### Calculated Debye temperature and volume per atom of crystals of space group Amm2

The table lists the Debye temperature and volume per atom of 14 crystals of space group Amm2, calculated with PET-OMat-S in UPET.

| crystal | elastic Debye temperature (K) | volume per atom (Å³) |
|---|---|---|
| ZrCo2WO8 | 302.37 | 13.7 |
| InAgSe2 | 157.73 | 29.3 |
| Ga2In2SbP3 | 283.67 | 25.8 |
| Cu5RhMo2 | 304.75 | 13.2 |
| Ti2TaNiPd2Ge3 | 336.79 | 15.3 |
| Ni3Pd2IrSi3 | 382.82 | 12.7 |
| In4SbAs2P | 226.51 | 30.5 |
| Ta2NbCN2 | 554.20 | 11.8 |
| Al4PN3 | 727.66 | 12.9 |
| TaWMo2N4 | 560.44 | 10.4 |
| Ca2AuGe | 230.25 | 25.1 |
| MgZnCd2O4 | 330.96 | 14.5 |
| TaNb5P6 | 534.47 | 16.2 |
| Sr4In2PN | 193.49 | 30.7 |

Debye temperature and volume per atom are negatively correlated in this set: crystals whose Debye temperature is higher mostly have a smaller volume per atom. The trend does not hold for TaNb5P6 and Cu5RhMo2. Although the Debye temperature of TaNb5P6, 534.47 K, is higher than that of Cu5RhMo2, 304.75 K, the volume per atom of TaNb5P6 (16.2 Å³) is larger than that of Cu5RhMo2 (13.2 Å³).

Ti2TaNiPd2Ge3 and ZrCo2WO8 form another such case. With 336.79 K, Ti2TaNiPd2Ge3 has a higher Debye temperature than ZrCo2WO8 with 302.37 K, but its volume per atom is larger, at 15.3 Å³ against 13.7 Å³. The volume per atom ranges from 10.4 Å³ for TaWMo2N4 to 30.7 Å³ for Sr4In2PN.

Calculations such as these cannot establish that every crystal listed can be made. Some of them exist only on paper.